## A table of crystals of three elements with their density, minimum direct gap and volume per atom

Each row is one of 13 crystals of three elements. The density, minimum direct gap and volume per atom come from calculations with PBEsol. The program was VASP 6.6.1.

\begin{tabular}{lrrrr}
\hline
crystal & structure & density (g/cm³) & minimum direct gap (eV) & volume per atom (Å³) \\
\hline
Mg5CdTe6 & P31m & 4.1 & 2.1 & 33.55 \\
Pb2SeS & P4/nmm & 8.0 & 0.2 & 27.11 \\
Mg5Cd3Se8 & P222 & 4.2 & 1.7 & 26.90 \\
Zn5CdSe6 & P3m1 & 5.4 & 0.8 & 23.33 \\
Li5HfP3 & C2/c & 3.3 & 1.0 & 17.30 \\
GeSnN2 & R3m & 5.5 & 1.4 & 16.47 \\
Sc5Al2N7 & I-4m2 & 3.4 & 2.1 & 13.11 \\
ScTaO4 & Cmc2\_1 & 6.3 & 3.4 & 12.66 \\
YNbO4 & I4\_1/a & 5.6 & 4.0 & 12.11 \\
Hf3SiO8 & C2/m & 8.6 & 2.7 & 11.12 \\
Zr3GeO8 & Pmm2 & 6.0 & 2.1 & 10.96 \\
SiGe3O8 & Pmmm & 5.7 & 2.2 & 9.03 \\
AlBN2 & R-3m & 4.0 & 3.4 & 6.78 \\
\hline
\end{tabular}

Compare the minimum direct gap with the volume per atom. In most cases the crystal whose minimum direct gap is larger has the smaller volume per atom. Mg5CdTe6 and Li5HfP3 break the pattern. With 2.1 eV against 1.0 eV, Mg5CdTe6 has the larger minimum direct gap. Its volume per atom of 33.55 Å³ is larger than the 17.30 Å³ of Li5HfP3. The volume per atom ranges from 6.78 Å³ for AlBN2 to 33.55 Å³ for Mg5CdTe6. Take the averages. The 3 crystals that contain cadmium come to 27.93 Å³ in volume per atom, and the rest to 13.66 Å³.